Below we give the maximum zone-centre phonon frequency without LO shift, density of states near the Fermi level and mean nearest-neighbour distance for 9 crystals of space group P4/mmm that contain sulfur, as calculated with PBE in the unnamed code. The mean atomic mass does not come from the calculations but follows directly from the formula.

| crystal | max. phonon at Γ, no LO shift (cm⁻¹) | mean atomic mass (u) | DOS within 0.2 eV of the Fermi level (states/eV per atom) | mean nearest-neighbour distance (Å) |
|---|---|---|---|---|
| Cd2TeS | 155 | 96.12 | 0.221 | 2.9207 |
| MgZn3Bi2S | 254 | 95.78 | 0.401 | 2.7774 |
| CdHgS2 | 237 | 94.28 | 0.262 | 2.7642 |
| MgZn3Sb2S | 272 | 70.86 | 0.371 | 2.7010 |
| ZnHgS2 | 279 | 82.52 | 0.269 | 2.6561 |
| Na4Cd2CS2 | 305 | 43.66 | 0.400 | 2.6335 |
| Na4Ca2CS2 | 327 | 27.58 | 0.975 | 2.6242 |
| Na4Mg2CS2 | 374 | 24.08 | 0.396 | 2.6069 |
| Na4Zn2CS2 | 339 | 33.21 | 0.299 | 2.5601 |

A larger mean nearest-neighbour distance mostly goes with a lower maximum zone-centre phonon frequency without LO shift in this set. MgZn3Bi2S and CdHgS2 illustrate a departure: the mean nearest-neighbour distance is 2.7774 Å for MgZn3Bi2S and 2.7642 Å for CdHgS2, but the maximum zone-centre phonon frequency without LO shift of MgZn3Bi2S (254 cm⁻¹) is higher than that of CdHgS2 (237 cm⁻¹). The mean nearest-neighbour distance ranges from 2.5601 Å for Na4Zn2CS2 to 2.9207 Å for Cd2TeS.

These results say nothing about whether all the crystals can be made, and several of them are so far only hypothetical.